Calculated volume per atom, formation energy and elastic constant C44 of crystals that contain platinum

We ran PET-MAD-S 1.6 calculations in UPET on 14 crystals that contain platinum and collected their volume per atom, formation energy and elastic constant C44 in the table below.

| crystal | structure | volume per atom (Å³) | formation energy (eV/atom) | C44 (GPa) |
|---|---|---|---|---|
| AlPt3 | Cu3Au type | 14.8 | −0.73 | 112 |
| K2PtF4 | P4/mmm | 18.2 | −2.36 | 11 |
| Ti2Pt2SiGe | R3m | 17.2 | −1.01 | 62 |
| LaYPt4Ge4 | P4mm | 19.0 | −0.98 | 36 |
| PdPtSi | half-Heusler | 15.3 | −0.73 | 56 |
| Pt5SnPb | P4/mmm | 18.2 | −0.22 | 41 |
| PtGe4 | P4/nbm | 17.9 | 0.00 | 30 |
| InPt6P | P4/mmm | 15.4 | −0.18 | 51 |
| TiTaZnPt | P4mm | 15.9 | −0.34 | 46 |
| Sr2HgPt | R3m | 36.4 | −0.60 | 12 |
| AgAu3PtIr | P4mm | 16.6 | 0.12 | 25 |
| PtP2 | Pa-3 | 15.7 | −0.79 | 92 |
| InHgPt | P3m1 | 22.3 | −0.30 | 15 |
| LaYPt4Si4 | P4mm | 17.7 | −1.17 | 57 |

The elastic constant C44 ranges from 11 GPa for K2PtF4 up to 112 GPa for AlPt3. There is a rough trend in the table: a higher elastic constant C44 mostly comes with a smaller volume per atom. An exception to watch for is Ti2Pt2SiGe. Its elastic constant C44 of 62 GPa is above the 51 GPa of InPt6P, and still its volume per atom (17.2 Å³) is larger than that of InPt6P (15.4 Å³).